# Calculated mean nearest-neighbour distance and minimum direct gap for a set of films with (010) faces

The following table summarizes calculated mean nearest-neighbour distance and minimum direct gap for 8 films with (010) faces. The calculations employed PBEsol as implemented in VASP 6.6.1.

```
crystal,crystal structure,film,mean nearest-neighbour distance (Å),minimum direct gap (eV)
Y2HfGeO7(010),Cm,4.6 Å,1.900,3.3
CuAgS(010),Pnma,5.9 Å,2.235,1.7
InAlN2(010),Pmc2_1,5.8 Å,1.916,1.5
Ga2InP3(010),Imm2,17.7 Å,2.372,1.4
BaAg2SnSe4(010),I222,7.4 Å,2.617,1.3
GaIn2As2P(010),Cm,6.2 Å,2.455,0.8
Al4Sb3As(010),Cm,10.7 Å,2.554,0.8
Au2S3(010),Fdd2,10.6 Å,2.322,0.4
```

Among the crystals considered, BaAg2SnSe4(010) has the largest mean nearest-neighbour distance (2.617 Å), while Y2HfGeO7(010) has the smallest (1.900 Å). With some exceptions, the crystals with a larger mean nearest-neighbour distance show a smaller minimum direct gap. One departure from the trend concerns BaAg2SnSe4(010) and Au2S3(010): the mean nearest-neighbour distance of BaAg2SnSe4(010) is larger (2.617 Å versus 2.322 Å), yet its minimum direct gap (1.3 eV) is larger than that of Au2S3(010) (0.4 eV). The comparison of Y2HfGeO7(010) with InAlN2(010) is instructive: the mean nearest-neighbour distance is practically equal (1.900 Å versus 1.916 Å), while the minimum direct gap differs clearly (3.3 eV versus 1.5 eV).